For 6 crystals of space group P-4m2, we calculated the Fermi velocity and density of states near the Fermi level with LDA in FLEUR MaX-R8.1, and the results are collected below. Before these calculations, all structures had been relaxed using r2SCAN.

<table>
<tr><th>crystal</th><th>mean Fermi velocity (×10⁵ m/s)</th><th>DOS within 0.2 eV of the Fermi level (states/eV per atom)</th></tr>
<tr><td>WSiC2</td><td>4.0</td><td>0.68</td></tr>
<tr><td>TaSiC2</td><td>4.0</td><td>0.53</td></tr>
<tr><td>GeSnPb2</td><td>6.6</td><td>0.22</td></tr>
<tr><td>NbSiC2</td><td>3.4</td><td>0.66</td></tr>
<tr><td>MoSiC2</td><td>3.8</td><td>0.69</td></tr>
<tr><td>AlSbAs2</td><td>5.3</td><td>0.37</td></tr>
</table>

Broadly speaking, crystals whose Fermi velocity is higher mostly have a lower density of states near the Fermi level. Comparing WSiC2 and NbSiC2 shows an exception. The Fermi velocity is higher for WSiC2 (4.0 ×10⁵ m/s) than for NbSiC2 (3.4 ×10⁵ m/s). The density of states near the Fermi level, however, is higher for WSiC2 (0.68 states/eV per atom) than for NbSiC2 (0.66 states/eV per atom). In this set, GeSnPb2 has the lowest density of states near the Fermi level, at 0.22 states/eV per atom, and MoSiC2 the highest density of states near the Fermi level, at 0.69 states/eV per atom.